For 7 cadmium-doped crystals the table gives change in volume per atom, distance to the site's neighbours, maximum gap near the Fermi level and maximum atomic spin moment. The numbers were calculated with PBEsol, run in VASP 6.6.1.

```
crystal     crystal structure                                                              defect  change in volume (%)  mean distance to neighbours (Å)  max. gap near the Fermi level (eV)  max. spin moment of an atom (μB)
Li3Al2GaO6               C2/m                                          Cd-doped, cell of 36 atoms                  4.41                           2.1635                                3.91                             0.119
GaAl3N4                    Cm                                          Cd-doped, cell of 32 atoms                  2.32                           2.1704                                2.74                             0.180
AlGaO3                    R3c                                          Cd-doped, cell of 40 atoms                  2.12                           2.2051                                3.34                             0.099
ScAl3O6                    R3                                          Cd-doped, cell of 40 atoms                  0.96                           2.2237                                4.71                             0.108
ScInN2                   P3m1  Cd-doped, −1% biaxial strain in the (0001) plane, cell of 36 atoms                  0.83                           2.2353                                1.23                             0.223
Al2GaInO6                  Cm                                          Cd-doped, cell of 30 atoms                  4.70                           2.2701                                2.30                             0.144
LiMnF3                    R-3                                          Cd-doped, cell of 40 atoms                  4.43                           2.4223                                0.96                             4.533
```

The distance to the site's neighbours spans from Cd-doped Li3Al2GaO6, at 2.1635 Å, to Cd-doped LiMnF3, at 2.4223 Å. Crystals with a larger maximum gap near the Fermi level tend to have a smaller distance to the site's neighbours, though not in every case. Cd-doped ScAl3O6 breaks this: its maximum gap near the Fermi level is larger than that of Cd-doped GaAl3N4, 4.71 eV against 2.74 eV, yet its distance to the site's neighbours is larger, 2.2237 Å against 2.1704 Å. For the 4 crystals that contain gallium, the mean distance to the site's neighbours comes to 2.2023 Å. The others average 2.2938 Å.